**Crystals of three elements: effective electron mass and band gap**

The table lists effective electron mass and band gap for 11 crystals of three elements, calculated at the TPSS level with VASP. The underlying crystal structures were obtained by relaxation with PBEsol. The mean atomic mass is not a calculated result but follows from the formula.

```
crystal   structure  mean atomic mass (u)  electron mass (mₑ)  band gap (eV)
MgSiO3         C2/m                  20.1                0.42          4.700
Ga2Si2O7       C2/c                  28.0                0.39          4.156
Sc2CdO4      spinel                  38.0                0.36          2.995
Sc2InN3      I4/mmm                  41.1                0.29          0.553
MgSnO2       P2_1/m                  43.8                0.64          1.848
Zn3CdO4        Amm2                  46.6                0.11          0.406
Ca4As2O      I4/mmm                  46.6                0.27          1.228
AlInP2         P3m1                  50.9                0.36          1.565
Zn3CdS4        P3m1                  54.6                0.18          1.830
GeSeS            Pc                  61.2                0.64          1.905
Pb4Te3Se        R3m                 161.3                0.33          0.480
```

Band gap and effective electron mass tend to increase together across the table. An exception is Zn3CdS4: its band gap is larger than that of Pb4Te3Se (1.830 eV against 0.480 eV), yet its effective electron mass is smaller (0.18 mₑ against 0.33 mₑ). The mean effective electron mass is 0.22 mₑ for the 3 crystals that contain cadmium and 0.42 mₑ for all others. Similar band gap (1.848 eV for MgSnO2, 1.830 eV for Zn3CdS4) does not imply similar effective electron mass here: 0.64 mₑ against 0.18 mₑ.